## Comparing lattice parameter c, Debye temperature and shear modulus among crystals of space group P6_3mc

The following table gives calculated values for the lattice parameter c, Debye temperature and shear modulus of 10 crystals of space group P6_3mc. The calculations were carried out in GPAW with r2SCAN.

| crystal | c (Å) | elastic Debye temperature (K) | shear modulus (GPa) |
|---|---|---|---|
| HgCdTe2 | 15.1536 | 147.34 | 13.95 |
| HgS | 13.7336 | 156.62 | 14.07 |
| KSnSb | 13.0812 | 188.49 | 15.19 |
| NaSnSb | 11.8550 | 192.36 | 15.60 |
| HgZnTe2 | 14.7046 | 172.17 | 18.22 |
| KSnAs | 12.7908 | 224.57 | 18.90 |
| ZnHgSe2 | 13.8653 | 191.41 | 19.47 |
| KSnP | 12.7490 | 261.52 | 21.27 |
| NaSnP | 11.6331 | 271.15 | 21.91 |
| ZnHgS2 | 13.2931 | 228.72 | 22.65 |

There is a general tendency for the shear modulus to be higher where the Debye temperature is higher. Not every crystal fits this picture. For KSnSb the Debye temperature is 188.49 K, which is higher than the 172.17 K of HgZnTe2, but for HgZnTe2 the shear modulus is 18.22 GPa, and that of KSnSb, 15.19 GPa, is lower. It is useful to divide the table into two groups. For the 5 crystals that contain tin, the mean Debye temperature is 227.62 K. For the other crystals it is 179.25 K. Compare KSnSb with ZnHgSe2. With a Debye temperature of 188.49 K and 191.41 K respectively, they are very close in this respect, whereas the shear modulus is 15.19 GPa for KSnSb and 19.47 GPa for ZnHgSe2.